# Results for crystals of space group P-43m, static permittivity and longitudinal speed of sound

With PBE in VASP 6.6.1, the static permittivity and longitudinal speed of sound were calculated for 10 crystals of space group P-43m. The results are listed in the table.

| crystal | static relative permittivity | longitudinal speed of sound (km/s) |
|---|---|---|
| Na3LiCl4 | 4 | 3.8 |
| Zn3BeS4 | 9 | 5.9 |
| MgZn3Se4 | 10 | 4.3 |
| Na3LiI4 | 5 | 2.3 |
| Na3LiBr4 | 4 | 2.8 |
| InB3N4 | 14 | 9.3 |
| SrLi3ScTe4 | 10 | 3.3 |
| SiGe3C4 | 11 | 8.7 |
| Si3GeC4 | 11 | 10.6 |
| SiSn3C4 | 13 | 6.7 |

Crystals with a higher longitudinal speed of sound mostly have a higher static permittivity as well. This is a tendency, not a strict rule. Na3LiCl4 is an exception. Its longitudinal speed of sound is higher than that of Na3LiI4 (3.8 km/s against 2.3 km/s). Yet its static permittivity, 4, is lower than that of Na3LiI4, 5.